The volume per atom and effective electron mass of crystals of space group Fm-3m that contain fluorine

Using r2SCAN in GPAW, we calculated the volume per atom and effective electron mass of 9 crystals of space group Fm-3m that contain fluorine, and the results are collected in the table below. The mean atomic mass needs no calculation of this kind, as it follows from the formula alone.

| crystal | volume per atom (Å³) | electron mass (mₑ) | mean atomic mass (u) |
|---|---|---|---|
| Na3ScF6 | 14.29 | 0.6 | 22.8 |
| K2GeF6 | 14.98 | 0.7 | 29.4 |
| NaSbF6 | 18.03 | 0.8 | 32.3 |
| K2SnF6 | 16.63 | 0.7 | 34.5 |
| K3InF6 | 18.51 | 0.6 | 34.6 |
| Rb2NaYF6 | 17.23 | 0.5 | 39.7 |
| Cs2NaYF6 | 18.37 | 0.5 | 49.2 |
| Rb2InAgF6 | 17.53 | 0.5 | 50.8 |
| CsTlF3 | 21.86 | 0.6 | 78.9 |

A larger volume per atom tends to go with a higher mean atomic mass in this table. The comparison of K3InF6 with Rb2InAgF6 goes against the trend. With 18.51 Å³ to 17.53 Å³, K3InF6 has the larger volume per atom, but with 34.6 u to 50.8 u, its mean atomic mass is the lower of the two. Of all the crystals here, CsTlF3 has the largest volume per atom, at 21.86 Å³, and Na3ScF6 the smallest volume per atom, at 14.29 Å³.